This table contains 6 crystals of space group R3 that contain selenium together with their lattice parameter a, density and band gap. None of the values were taken from elsewhere, since I calculated all of them with optB88-vdW in CP2K.

| crystal | a (Å) | density (g/cm³) | band gap (eV) |
|---|---|---|---|
| Zr3SeS5 | 6.38 | 4.09 | 0.70 |
| Al2GaInSe6 | 6.67 | 5.13 | 0.00 |
| Ti3Te5Se | 6.57 | 5.75 | 0.00 |
| Hf3SeS5 | 6.31 | 6.35 | 0.97 |
| Hf3Se5S | 6.49 | 7.05 | 0.67 |
| Hf3Te5Se | 6.87 | 7.47 | 0.00 |

When I compared the lattice parameter a with the band gap, a larger lattice parameter a was most of the time linked to a smaller band gap. For the 3 crystals that contain sulfur, I got a mean lattice parameter a of 6.39 Å, compared with 6.70 Å for all other crystals in the table. I found the largest lattice parameter a for Hf3Te5Se, at 6.87 Å, while the smallest belongs to Hf3SeS5, at 6.31 Å.